The table lists the mean nearest-neighbour distance, minimum direct gap and formation energy of 10 crystals of space group C2, calculated with PBEsol in Quantum ESPRESSO 7.5.

| crystal | mean nearest-neighbour distance (Å) | minimum direct gap (eV) | formation energy (eV/atom) |
|---|---|---|---|
| Si2CO6 | 1.4840 | 6.32 | −2.2089 |
| Ti2SiO6 | 1.7060 | 3.76 | −2.9761 |
| HfTi2O6 | 1.8209 | 3.95 | −3.1046 |
| HfWO5 | 1.8880 | 2.55 | −2.7389 |
| Li2TaNbO6 | 1.9777 | 3.85 | −2.6587 |
| Tl3Cu5O4 | 1.9968 | 0.88 | −0.4371 |
| Ga5As3N2 | 2.1166 | 0.29 | −0.2693 |
| Y2Sc2GaInN6 | 2.1973 | 1.45 | −1.2607 |
| TaNb3N4 | 2.2035 | 0.65 | −1.3470 |
| Zn6Te5Se | 2.5518 | 1.14 | −0.4277 |

Sorted by minimum direct gap, the crystals fall roughly into the reverse order by mean nearest-neighbour distance. A larger minimum direct gap usually comes with a smaller mean nearest-neighbour distance. Compare Zn6Te5Se (minimum direct gap 1.14 eV, mean nearest-neighbour distance 2.5518 Å) with Ga5As3N2 (minimum direct gap 0.29 eV, mean nearest-neighbour distance 2.1166 Å). The minimum direct gap is larger for Zn6Te5Se, but the mean nearest-neighbour distance is larger, contrary to the tendency. A further case is given by Y2Sc2GaInN6, whose minimum direct gap is 1.45 eV and thus larger than that of Tl3Cu5O4 (0.88 eV). Its mean nearest-neighbour distance, however, is larger: 2.1973 Å for Y2Sc2GaInN6 against 1.9968 Å for Tl3Cu5O4. The mean nearest-neighbour distance is largest for Zn6Te5Se (2.5518 Å) and smallest for Si2CO6 (1.4840 Å).